### Results for crystals of space group P6/mmm that contain silicon: volume per atom and density

This page collects calculated volume per atom and density for 9 crystals of space group P6/mmm that contain silicon. The calculations used PET-MAD-S 1.6 as implemented in UPET. Only the mean atomic mass is not a calculated value. It is derived from the formula.

| crystal | volume per atom (Å³) | mean atomic mass (u) | density (g/cm³) |
|---|---|---|---|
| YMg3Si2 | 20.7 | 36 | 2.9 |
| LaAg3Si2 | 19.7 | 86 | 7.3 |
| YSi2 | 19.2 | 48 | 4.2 |
| LaZn3Si2 | 18.1 | 65 | 6.0 |
| LaIr3Si2 | 16.9 | 129 | 12.7 |
| LaYRu6Si4 | 16.3 | 79 | 8.0 |
| HfSi2 | 16.0 | 78 | 8.1 |
| YRu3Si2 | 15.9 | 75 | 7.8 |
| MoSi2 | 13.5 | 51 | 6.2 |

The mean atomic mass and the density tend to rise together: where the mean atomic mass is higher, the density is usually higher. Compare LaAg3Si2 and HfSi2: the mean atomic mass of LaAg3Si2 is higher (86 u against 78 u), while its density of 7.3 g/cm³ is lower than the 8.1 g/cm³ of HfSi2. The lower density of LaAg3Si2 comes from the space its atoms occupy. Its volume per atom is 19.7 Å³, compared with 16.0 Å³ for HfSi2, and this outweighs its heavier atoms. The highest density in the table belongs to LaIr3Si2 (12.7 g/cm³), the lowest to YMg3Si2 (2.9 g/cm³).